### On the minimum direct gap and formation energy of crystals of four elements

Calculations with PBEsol in VASP 6.6.1 provide the minimum direct gap and formation energy of 11 crystals of four elements, which are set out in the table below. It should be kept in mind that the mean atomic mass is determined by the formula and is not an outcome of the calculations.

| crystal | structure | mean atomic mass (u) | minimum direct gap (eV) | formation energy (eV/atom) |
|---|---|---|---|---|
| TiSi2SnO8 | Pmmm | 29.2 | 1.42 | -2.474 |
| Al2InBN4 | P3m1 | 29.5 | 1.19 | -0.721 |
| Mg2ZrGeO6 | Pmm2 | 30.8 | 2.84 | -2.423 |
| Ba2VAlO6 | Pmm2 | 44.9 | 1.14 | -2.837 |
| HfTiGe2O6 | P4/mmm | 46.8 | 1.64 | -2.154 |
| La2ScInO6 | P4/mmm | 53.4 | 2.27 | -2.870 |
| Sr2ZrSnS6 | P-3m1 | 57.8 | 0.56 | -1.339 |
| Cs4ZrGeCl12 | R-3m | 62.3 | 2.59 | -1.782 |
| CsZrCuN2 | P-4m2 | 63.1 | 1.07 | -0.645 |
| Mg2AlCuTe4 | I-42m | 81.2 | 1.43 | -0.534 |
| YVNi2Sn2 | R3m | 82.4 | 0.72 | -0.442 |

The highest formation energy in the table is found for YVNi2Sn2, namely -0.442 eV/atom, and the lowest for La2ScInO6, namely -2.870 eV/atom. Looking across the table, the mean atomic mass is mostly higher where the formation energy is higher, even if this does not hold for every pair of crystals. The comparison between Al2InBN4 and La2ScInO6 does not fit this picture. The formation energy of Al2InBN4 is -0.721 eV/atom, higher than the -2.870 eV/atom of La2ScInO6, but the mean atomic mass of Al2InBN4 is lower, at 29.5 u compared with 53.4 u. The mean formation energy is -2.552 eV/atom among the 5 crystals that contain oxygen and -0.910 eV/atom among those that do not.